For 15 films with (010) faces, ionisation energy, band gap, electron affinity and surface energy were computed at the r2SCAN level using VASP and are summarized in the table.

| crystal | crystal structure | film | ionisation energy (eV) | band gap (eV) | electron affinity (eV) | surface energy (J/m²) |
|---|---|---|---|---|---|---|
| BaCl2(010) | Pnma | 9.4 Å | 7.0 | 5.774 | 1.23 | 0.3 |
| Si2N2O(010) | Cmc2_1 | 11.1 Å | 6.8 | 3.693 | 3.10 | 2.3 |
| LiHC2O2(010) | P-1 | 4.7 Å | 6.5 | 3.247 | 3.25 | 0.3 |
| ZrO2(010) | P2_1/c | 7.8 Å | 3.8 | 2.545 | 1.26 | 2.6 |
| AlBN2(010) | Pmc2_1 | 20.1 Å | 5.4 | 2.517 | 2.88 | 3.1 |
| TaNbO5(010) | P2_1/m | 9.6 Å | 6.5 | 2.482 | 3.97 | 0.9 |
| ZnCdTe2(010) | Cm | 6.6 Å | 5.5 | 2.000 | 3.48 | 0.3 |
| AlGa2In2P5(010) | Cm | 7.9 Å | 5.6 | 1.623 | 4.00 | 0.8 |
| Al2Ga2AsP3(010) | Cm | 7.9 Å | 5.7 | 1.577 | 4.15 | 0.9 |
| HfGeO4(010) | Cmmm | 9.9 Å | 7.3 | 1.472 | 5.81 | 1.5 |
| V2Mn2O7(010) | C2/m | 8.5 Å | 5.3 | 0.862 | 4.41 | 0.8 |
| Ga2InAsP2(010) | Cm | 6.0 Å | 5.5 | 0.750 | 4.70 | 0.8 |
| PbO2(010) | Pbcn | 14.8 Å | 7.6 | 0.379 | 7.21 | 1.0 |
| Cu2SnS3(010) | Cc | 17.5 Å | 5.0 | 0.241 | 4.77 | 0.5 |
| AlIn2SbAs2(010) | Imm2 | 6.4 Å | 4.9 | 0.230 | 4.63 | 0.6 |

The electron affinity ranges from 1.23 eV for BaCl2(010) to 7.21 eV for PbO2(010). In most cases the band gap is smaller where the electron affinity is larger. For HfGeO4(010) and AlIn2SbAs2(010) the trend does not hold: HfGeO4(010) has the larger electron affinity (5.81 eV, 4.63 eV for AlIn2SbAs2(010)), and its band gap of 1.472 eV is larger than the 0.230 eV of AlIn2SbAs2(010). A second exception is Si2N2O(010) against ZrO2(010): the electron affinity of Si2N2O(010) is larger (3.10 eV against 1.26 eV), yet its band gap is larger (3.693 eV against 2.545 eV).